The following table gives the band gap and mean nearest-neighbour distance for 18 crystals that contain tellurium. These values come from r2SCAN calculations carried out in VASP 6.6.1. The mean atomic mass is not a calculated result but follows directly from the chemical formula.

```json
[
  {"crystal": "BaTeF6 (Fdd2)", "band gap (eV)": 5.92, "mean atomic mass (u)": 47, "mean nearest-neighbour distance (Å)": 2.1181},
  {"crystal": "SrTe2C2N2 (C2/c)", "band gap (eV)": 2.65, "mean atomic mass (u)": 56, "mean nearest-neighbour distance (Å)": 1.6329},
  {"crystal": "KLiCdTe2 (I-4m2)", "band gap (eV)": 1.90, "mean atomic mass (u)": 83, "mean nearest-neighbour distance (Å)": 3.0517},
  {"crystal": "ZnBe2Cd2Te5 (R3m)", "band gap (eV)": 1.72, "mean atomic mass (u)": 95, "mean nearest-neighbour distance (Å)": 2.5690},
  {"crystal": "AlAgTeS (I2_12_12_1)", "band gap (eV)": 1.47, "mean atomic mass (u)": 74, "mean nearest-neighbour distance (Å)": 2.4499},
  {"crystal": "Zn2TeS (P-4m2)", "band gap (eV)": 1.42, "mean atomic mass (u)": 73, "mean nearest-neighbour distance (Å)": 2.4460},
  {"crystal": "Cd2TeS (Pmn2_1)", "band gap (eV)": 0.81, "mean atomic mass (u)": 96, "mean nearest-neighbour distance (Å)": 2.6201},
  {"crystal": "BaTe2 (I4/mcm)", "band gap (eV)": 0.74, "mean atomic mass (u)": 131, "mean nearest-neighbour distance (Å)": 3.0673},
  {"crystal": "Ge3Sn2Te3S2 (Cm)", "band gap (eV)": 0.62, "mean atomic mass (u)": 90, "mean nearest-neighbour distance (Å)": 2.7088},
  {"crystal": "NaLiTe2 (P6_3/mmc)", "band gap (eV)": 0.33, "mean atomic mass (u)": 71, "mean nearest-neighbour distance (Å)": 2.9963},
  {"crystal": "In2TeS (Fmmm)", "band gap (eV)": 0.20, "mean atomic mass (u)": 97, "mean nearest-neighbour distance (Å)": 2.8294},
  {"crystal": "GeBi2Te2S2 (Imm2)", "band gap (eV)": 0.00, "mean atomic mass (u)": 116, "mean nearest-neighbour distance (Å)": 2.6504},
  {"crystal": "PtGe2Te3 (Immm)", "band gap (eV)": 0.00, "mean atomic mass (u)": 121, "mean nearest-neighbour distance (Å)": 2.8270},
  {"crystal": "SnSb2Te2Se2 (R-3m)", "band gap (eV)": 0.00, "mean atomic mass (u)": 111, "mean nearest-neighbour distance (Å)": 2.9703},
  {"crystal": "ZnAgAuGeTe4 (P2)", "band gap (eV)": 0.00, "mean atomic mass (u)": 119, "mean nearest-neighbour distance (Å)": 2.6679},
  {"crystal": "Hg7Te5Se2 (R3m)", "band gap (eV)": 0.00, "mean atomic mass (u)": 157, "mean nearest-neighbour distance (Å)": 2.7754},
  {"crystal": "In2CuAuTe2Se2 (C2)", "band gap (eV)": 0.00, "mean atomic mass (u)": 113, "mean nearest-neighbour distance (Å)": 2.5542},
  {"crystal": "InAuTe2 (I-42d)", "band gap (eV)": 0.00, "mean atomic mass (u)": 142, "mean nearest-neighbour distance (Å)": 2.7632}
]
```

The mean atomic mass mostly decreases as the band gap increases. ZnBe2Cd2Te5 departs from this trend. Its band gap is larger than that of NaLiTe2 (1.72 eV against 0.33 eV), yet its mean atomic mass is higher (95 u against 71 u).